The table below lists the density of states near the Fermi level and work function of 9 films that contain palladium, as calculated with PW91 in VASP. Prior to these calculations, the crystal structures had been relaxed with PBEsol.

```
crystal           crystal structure                    film  DOS within 0.2 eV of the Fermi level (states/eV per atom)  work function (eV)
Ni3Pd2(100)                       –  7 Å, Pd at the surface                                                      1.672               4.963
Ni2Pd3PtSi3(010)               Amm2                  21.1 Å                                                      0.263               4.741
PdPtSiGe(100)                Pmn2_1                   5.3 Å                                                      0.457               4.656
Li4NiPdAs4(100)                C2/m                  12.6 Å                                                      0.206               3.357
Li2InPd(110)                  F-43m                   4.5 Å                                                      0.356               3.656
PdSe2(100)                     Pa-3                  12.6 Å                                                      0.459               4.889
TiPdSi2(100)                 Pmn2_1                   7.8 Å                                                      0.469               4.451
Pd3Ir(010)                   P2_1/m                   3.9 Å                                                      1.560               5.223
Ni3AuPd(100)                      –  7 Å, Au at the surface                                                      1.655               5.052
```

In general, the higher the density of states near the Fermi level, the larger the work function, with some exceptions. This does not hold for Ni3Pd2(100) and Pd3Ir(010). The density of states near the Fermi level is 1.672 states/eV per atom for Ni3Pd2(100) and 1.560 states/eV per atom for Pd3Ir(010), while the work function is 4.963 eV and 5.223 eV, so the work function of Ni3Pd2(100) is smaller. A similar departure is observed when TiPdSi2(100) is compared with Ni2Pd3PtSi3(010). The density of states near the Fermi level is higher for TiPdSi2(100) (0.469 states/eV per atom) than for Ni2Pd3PtSi3(010) (0.263 states/eV per atom), whereas the work function of TiPdSi2(100) (4.451 eV) is smaller than that of Ni2Pd3PtSi3(010) (4.741 eV). The 3 crystals that contain silicon have a mean density of states near the Fermi level of 0.396 states/eV per atom, compared with 0.985 states/eV per atom for the others. The density of states near the Fermi level ranges from 0.206 states/eV per atom for Li4NiPdAs4(100) to 1.672 states/eV per atom for Ni3Pd2(100).